Runs with rVV10 in VASP give the band gap, minimum optical phonon frequency and maximum zone-centre phonon frequency without LO shift of 6 crystals of three elements shown below.

| crystal | band gap (eV) | min. optical phonon at Γ (cm⁻¹) | max. phonon at Γ, no LO shift (cm⁻¹) |
|---|---|---|---|
| GePbC2 (P-6m2) | 0.000 | -263.8 | 726 |
| ScSiTe3 (P-31m) | 0.520 | 54.1 | 484 |
| TaSbS4 (P-6m2) | 0.000 | 19.6 | 371 |
| NbWSe4 (P-6m2) | 0.000 | 20.3 | 294 |
| HfSeS (P3m1) | 0.716 | 98.5 | 291 |
| NbRuSb (half-Heusler) | 0.363 | 174.6 | 217 |

As a rule, where the minimum optical phonon frequency is higher, the band gap is larger too. Not every pair follows the rule. The minimum optical phonon frequency of NbRuSb is higher than that of ScSiTe3, 174.6 cm⁻¹ against 54.1 cm⁻¹, yet its band gap, 0.363 eV, is smaller than that of ScSiTe3, 0.520 eV. The table lists imaginary frequencies as negative numbers. Where one appears, the structure is not stable in this form.